The table lists the minimum direct gaps of 10 crystals of three elements, as calculated at the LDA level with CP2K 2026.2. The crystal structures had been relaxed beforehand with PBEsol. The mean atomic mass was determined from the formula of each crystal, not from the calculations.

| crystal | structure | minimum direct gap (eV) | mean atomic mass (u) |
|---|---|---|---|
| Si4GeSn | Imm2 | 0.33 | 51 |
| Ca2Zn3O5 | R3m | 1.23 | 36 |
| Sc2InN3 | Immm | 1.54 | 41 |
| Sc2AlN3 | P-3m1 | 1.65 | 26 |
| Ga3InO6 | Cm | 1.77 | 42 |
| ScGaN2 | R3m | 2.32 | 36 |
| ZrTiO4 | P-4m2 | 2.33 | 34 |
| Zr3Si3N8 | R3 | 2.37 | 34 |
| Ca3MgO4 | P4/mmm | 3.65 | 26 |
| ZrSi2O6 | C222 | 5.15 | 27 |

A larger minimum direct gap is, in most cases, accompanied by a lower mean atomic mass. Not every pair fits. For ZrTiO4 the minimum direct gap is 2.33 eV and the mean atomic mass is 34 u. For Sc2AlN3 they are 1.65 eV and 26 u. The mean atomic mass of ZrTiO4 is higher, although its minimum direct gap is larger.

For Ga3InO6 relative to Ca2Zn3O5, too, the tendency is not observed. With 1.77 eV against 1.23 eV, the minimum direct gap of Ga3InO6 is larger, whereas its mean atomic mass of 42 u is higher than the value of 36 u found for Ca2Zn3O5. The minimum direct gap ranges from 0.33 eV for Si4GeSn to 5.15 eV for ZrSi2O6.